Computed density of states near the Fermi level and work function of films with (11-20) faces

The table below gives the density of states near the Fermi level and work function of 9 films with (11-20) faces, all calculated with PBE in GPAW 26.7.0. Before these calculations, the structures were relaxed with PBEsol, a different method.

```
crystal          crystal structure   film  DOS within 0.2 eV of the Fermi level (states/eV per atom)  work function (eV)
CoCuSn(11-20)             P6_3/mmc  4.2 Å                                                      1.202               4.117
TiSnSe(11-20)                 P3m1  8.4 Å                                                      0.836               4.347
Si2GeC(11-20)                 P3m1  3.4 Å                                                      0.125               4.421
HfSn(11-20)                   R-3m  6.4 Å                                                      1.202               3.510
Ag2F(11-20)              CdI2 type  5.9 Å                                                      0.132               4.618
TaNbP2(11-20)                P-6m2  9.9 Å                                                      0.494               4.028
CoCuSbAs(11-20)               P3m1  5.7 Å                                                      0.738               4.405
AuPd(11-20)                   R-3m  7.1 Å                                                      0.668               4.894
CoCu(11-20)                   R-3m  7.4 Å                                                      0.971               3.840
```

The work function and the density of states near the Fermi level mostly run opposite: where the work function is larger, the density of states near the Fermi level tends to be lower. Compare TiSnSe(11-20) with TaNbP2(11-20): work function 4.347 eV against 4.028 eV, density of states near the Fermi level 0.836 states/eV per atom against 0.494 states/eV per atom. The work function of TiSnSe(11-20) is larger, and still its density of states near the Fermi level is higher. Averaged over the 3 crystals that contain tin, the work function is 3.991 eV, against 4.368 eV for the rest. The work function is largest for AuPd(11-20) (4.894 eV) and smallest for HfSn(11-20) (3.510 eV).